The table below lists the basal-plane Drude plasma energy, elastic constant C12 and volume per atom of 6 crystals of three elements, as I calculated them with PBE in VASP 6.6.1.

```
crystal	basal-plane Drude plasma energy (eV)	C12 (GPa)	volume per atom (Å³)
ZrVC2 (P4/mmm)	4.0	149	11.140
HfTaC2 (P4/mmm)	6.3	180	11.804
TiMoN (R3m)	4.2	117	12.308
NbAlCo2 (P4/mmm)	5.2	131	12.848
Al2CuAg (R3m)	7.6	73	15.592
ZrVSi2 (R-3m)	4.0	86	16.777
```

The elastic constant C12 ranges from 73 GPa for Al2CuAg to 180 GPa for HfTaC2. I find that a higher elastic constant C12 usually goes with a smaller volume per atom here. One deviation concerns HfTaC2 and ZrVC2: with 180 GPa against 149 GPa, HfTaC2 has the higher elastic constant C12, yet its volume per atom, 11.804 Å³, is larger than the 11.140 Å³ of ZrVC2.